We calculate the mean nearest-neighbour distance and surface energy of 15 films with (110) faces with SevenNet-l3i5, running SevenNet, and collect the results in this table.

```
crystal         crystal structure    film  mean nearest-neighbour distance (Å)  surface energy (J/m²)
TlBi(110)             zinc blende  12.4 Å                                 3.03                   0.18
LiMg2Ag(110)              Heusler   9.4 Å                                 2.85                   0.53
TaNb(110)               CsCl type  11.6 Å                                 2.78                   1.91
HfTiSi4(110)                 F222   8.5 Å                                 2.52                   2.02
Al2Cu(110)           antifluorite   6.1 Å                                 2.48                   1.24
MnNi(110)                  P4/mmm  10.4 Å                                 2.47                   1.38
Ti2MnCo(110)               P4/mmm   4.2 Å                                 2.47                   2.01
FeNi(110)                  P4/mmm   8.7 Å                                 2.47                   2.10
FeCu3(110)                 P4/mmm   3.6 Å                                 2.44                   1.57
Ni2Cu3(110)                I4/mmm   3.5 Å                                 2.40                   1.64
MnAlCo2(110)              Heusler   4.0 Å                                 2.39                   2.09
CoNiSi2(110)                 Pmm2   6.5 Å                                 2.30                   1.02
BeNi(110)               CsCl type  11.0 Å                                 2.24                   2.21
Rb2NaCoF6(110)              Fm-3m   6.1 Å                                 2.09                   0.44
ZnO(110)              zinc blende  11.3 Å                                 1.96                   0.89
```

The surface energy ranges from 0.18 J/m² for TlBi(110) to 2.21 J/m² for BeNi(110). The surface energy and the mean nearest-neighbour distance show no clear relation in this table.